Calculations with PBEsol in CP2K were carried out for 9 crystals of space group Pmma, and the resulting formation energies are collected below. Mean atomic masses are given for reference and were obtained from the formulae, not from the calculations.

| crystal | mean atomic mass (u) | formation energy (eV/atom) |
|---|---|---|
| TiSiO4 | 23.32 | -2.86 |
| NbVO4 | 34.64 | -2.44 |
| TaNbB2O8 | 35.29 | -2.72 |
| CaHfAl2O6 | 36.85 | -3.19 |
| TiWO4 | 49.28 | -2.53 |
| TaVO4 | 49.31 | -2.53 |
| PtSi | 111.58 | -0.30 |
| TiPt | 121.47 | -0.97 |
| Pt2SiGe | 122.72 | -0.50 |

- At the ends of the range of the formation energy stand PtSi (-0.30 eV/atom) and CaHfAl2O6 (-3.19 eV/atom).
- On the whole, the formation energy is higher where the mean atomic mass is higher, although the tendency is not strict.
- An exception is seen for CaHfAl2O6 and NbVO4: CaHfAl2O6 has the higher mean atomic mass of the two (36.85 u against 34.64 u), yet its formation energy is lower (-3.19 eV/atom against -2.44 eV/atom).
- If the table is divided, the 6 crystals that contain oxygen give a mean formation energy of -2.71 eV/atom, and the others give -0.59 eV/atom.